## Computed elastic constant C33 and elastic constant C11 of crystals that contain germanium

Each row holds one of 10 crystals that contain germanium. The columns give elastic constant C33 and elastic constant C11. The values come from calculations with PBE in the unnamed code.

| crystal | structure | C33 (GPa) | C11 (GPa) |
|---|---|---|---|
| Zr3Ge3N8 | R-3m | 363.65 | 332.7 |
| FeNi4Ir2Ge | P4/mmm | 312.13 | 381.2 |
| Ge2B13 | R-3m | 311.57 | 354.9 |
| Si5GeC4 | I-4 | 307.71 | 322.7 |
| Cd2GeSnO6 | R3 | 184.84 | 297.1 |
| GeSnO4 | I4_1/a | 158.79 | 334.4 |
| GeSn2N4 | I-42d | 140.48 | 113.7 |
| Si14GeSn | P-42m | 140.08 | 140.1 |
| Ge3P4 | P6_3/m | 95.18 | 69.7 |
| Ge3Sn3P8 | R-3m | 87.57 | 85.3 |

The table shows a tendency. As the elastic constant C33 grows, the elastic constant C11 mostly grows as well. The tendency fails for Zr3Ge3N8 and Ge2B13. The elastic constant C33 is 363.65 GPa for Zr3Ge3N8 and 311.57 GPa for Ge2B13. The elastic constant C11 is 332.7 GPa for Zr3Ge3N8 and 354.9 GPa for Ge2B13, so that of Zr3Ge3N8 is lower. The tendency also fails for Si5GeC4 and GeSnO4. Si5GeC4 has the higher elastic constant C33, with 307.71 GPa compared with 158.79 GPa. Its elastic constant C11 of 322.7 GPa is nonetheless lower than the value of 334.4 GPa for GeSnO4. The elastic constant C11 ranges from 69.7 GPa for Ge3P4 to 381.2 GPa for FeNi4Ir2Ge.